### Computed outward shift of the neighbours, maximum shift of a host atom and defect formation energy for gallium vacancies in crystals that contain arsenic

The following table gives calculated outward shift of the neighbours, maximum shift of a host atom and defect formation energy for 17 gallium vacancies in crystals that contain arsenic. The calculations used PET-OMAD-S and were carried out in UPET.

```
crystal,crystal structure,defect,mean outward shift of neighbours (Å),max. shift of a host atom (Å),defect formation energy (eV)
GaInAs2,R3m,"Ga vacancy, cell of 27 atoms",-0.597,2.2,2.25
GaInSbAs,Pmm2,"Ga vacancy, cell of 31 atoms",-0.361,0.5,2.00
AlGa2Sb2As,Imm2,"Ga vacancy (next to 2 As and 2 Sb), cell of 29 atoms",-0.332,0.5,2.19
GaIn2As3,I-4m2,"Ga vacancy, cell of 29 atoms",-0.308,0.3,3.01
AlGa4As5,Cm,"Ga vacancy (site 3 of 4), cell of 29 atoms",-0.292,0.3,3.19
GaAl3As4,Cm,"Ga vacancy, cell of 31 atoms",-0.265,0.3,3.50
Ga5In3As8,Amm2,"Ga vacancy (site 3 of 3), cell of 31 atoms",-0.263,0.3,3.02
Ga4InAs2P3,R3m,"Ga vacancy (site 3 of 4), cell of 29 atoms",-0.241,0.3,3.25
Ga8As7N,R3,"Ga vacancy (site 3 of 4), cell of 31 atoms",-0.233,0.8,1.54
Ga2SbAs,R3m,"Ga vacancy (next to 4 As), cell of 31 atoms",-0.228,0.4,2.77
AlGaBiAs,R3m,"Ga vacancy, cell of 27 atoms",-0.225,0.6,1.63
GaAlAs2,Cm,"Ga vacancy (site 2 of 3), cell of 23 atoms",-0.177,0.3,3.34
Li4GaAu2As,R3m,"Ga vacancy, cell of 31 atoms",-0.096,0.3,1.51
Ga6AsP2N3,Cm,"Ga vacancy (site 5 of 6), cell of 23 atoms",-0.091,2.0,2.54
Ga4As3N,P-43m,"Ga vacancy, cell of 31 atoms",0.344,0.3,2.32
AlGaAsN,P3m1,"Ga vacancy (4-fold site), cell of 31 atoms",0.363,0.4,0.13
Ga6As3P2N,Cm,"Ga vacancy (site 2 of 6), cell of 35 atoms",0.366,0.4,3.96
```

No clear trend links outward shift of the neighbours to maximum shift of a host atom in this set of crystals. We consider neutral defects only, and the energies assume atoms are exchanged with the pure elements.